## Calculated values of effective electron mass and band gap for crystals of four elements

The table lists the effective electron mass and band gap of 12 crystals of four elements, calculated with PBE in VASP 6.6.1.

```
crystal             electron mass (mₑ)  band gap (eV)
Mg2Zn3Se2S3 (R3m)                 0.17            1.5
SrSn2PbO6 (I4mm)                  0.22            0.9
CsTlHBr (P4mm)                    0.39            1.8
Al2CuAgSe4 (I-4)                  0.12            0.9
Hf2Sn2S5O3 (Cm)                   0.28            0.3
NaLaHf2O6 (Fm-3m)                 3.51            2.7
Na4ZrCO6 (C2)                     0.59            3.5
Zn3PbTe2Se2 (Pm)                  0.35            0.9
AlIn3As2P2 (Pmm2)                 0.04            0.4
SrLuCuS3 (Cmcm)                   0.61            1.3
LuScAl2O6 (R32)                   1.82            4.0
Sr2ZrHfO6 (P4/mcc)                0.68            3.8
```

Values of the effective electron mass lie between 0.04 mₑ, for AlIn3As2P2, and 3.51 mₑ, for NaLaHf2O6. The effective electron mass mostly increases together with the band gap. Mg2Zn3Se2S3 departs from this trend. Its band gap is larger than that of Zn3PbTe2Se2 (1.5 eV against 0.9 eV), yet its effective electron mass is smaller (0.17 mₑ against 0.35 mₑ). Crystals that contain hafnium, 3 in number, have a mean effective electron mass of 1.49 mₑ, whereas the others have one of 0.48 mₑ.